**Results for crystals of space group C2/m: formation energy and mean nearest-neighbour distance**

Listed below are 7 crystals of space group C2/m with their formation energy and mean nearest-neighbour distance, as obtained from PBE calculations in the unnamed code. Unlike the other columns, the mean atomic mass is determined by the composition alone and does not come from the calculations.

```
crystal       formation energy (eV/atom)  mean atomic mass (u)  mean nearest-neighbour distance (Å)
MnNiPd2O4                          -0.94                    49                                 1.96
Fe4NiPtB6                          -0.25                    45                                 1.98
Al4PtIr2                           -0.58                    98                                 2.52
Al5GaP6                            -0.31                    33                                 2.53
Ge2SnS3                            -0.27                    60                                 2.68
BaSrPd4Sb4                         -0.77                   114                                 2.82
Ge3Bi2Te3Se3                       -0.11                   114                                 2.87
```

The largest mean nearest-neighbour distance in the table is found for Ge3Bi2Te3Se3 (2.87 Å), the smallest for MnNiPd2O4 (1.96 Å). The mean nearest-neighbour distance and the mean atomic mass largely increase together: the higher the mean atomic mass, the larger the mean nearest-neighbour distance in most cases. One deviation is found for MnNiPd2O4 and Al5GaP6. The mean atomic mass is 49 u for MnNiPd2O4 and 33 u for Al5GaP6, while the mean nearest-neighbour distance is 1.96 Å and 2.53 Å, so the mean nearest-neighbour distance of MnNiPd2O4 is smaller despite its higher mean atomic mass.